For 14 crystals that contain gallium, the mean nearest-neighbour distance, formation energy and density given below were calculated with r2SCAN using the unnamed code. The column for mean atomic mass reflects the formula alone, not the calculations.

| crystal | mean nearest-neighbour distance (Å) | formation energy (eV/atom) | mean atomic mass (u) | density (g/cm³) |
|---|---|---|---|---|
| Ca2Ga2O5 (Ima2) | 1.97 | -2.634 | 33.3 | 4.6 |
| YSc2Ga2InN6 (Cm) | 2.18 | -1.012 | 43.1 | 6.2 |
| Al2GaB3N6 (P3m1) | 1.66 | -0.917 | 20.0 | 4.0 |
| TbYGa4 (P6/mmm) | 2.67 | -0.755 | 87.8 | 7.0 |
| GaAlP2 (Pmn2_1) | 2.36 | -0.627 | 39.7 | 3.2 |
| Ga2TeSe2 (I4_1md) | 2.45 | -0.622 | 85.0 | 4.8 |
| Ga5As4P (Cm) | 2.42 | -0.468 | 67.9 | 5.1 |
| YGaIn2N4 (I4/mmm) | 2.16 | -0.445 | 55.5 | 7.4 |
| LiGaAs (P6_3/mmc) | 2.71 | -0.330 | 50.5 | 4.9 |
| Ga2SbP (F-43m) | 2.45 | -0.289 | 73.0 | 5.0 |
| Ga3In5Ir4 (P-43m) | 2.66 | -0.278 | 129.3 | 10.9 |
| Ga5Sb3P2 (R3m) | 2.48 | -0.264 | 77.6 | 5.1 |
| Ta2GaMo (Heusler) | 2.78 | -0.035 | 131.9 | 13.3 |
| GaSi3 (Fm-3m) | 2.71 | 0.652 | 38.5 | 4.2 |

Mean nearest-neighbour distance and formation energy tend to rise together, a larger mean nearest-neighbour distance mostly going with a higher formation energy. The tendency does not hold for TbYGa4 and YGaIn2N4: the mean nearest-neighbour distance of TbYGa4 is larger (2.67 Å against 2.16 Å), while its formation energy is lower (-0.755 eV/atom against -0.445 eV/atom). The mean nearest-neighbour distance of TbYGa4 (2.67 Å) is close to that of GaSi3 (2.71 Å), while the formation energy is -0.755 eV/atom and 0.652 eV/atom respectively.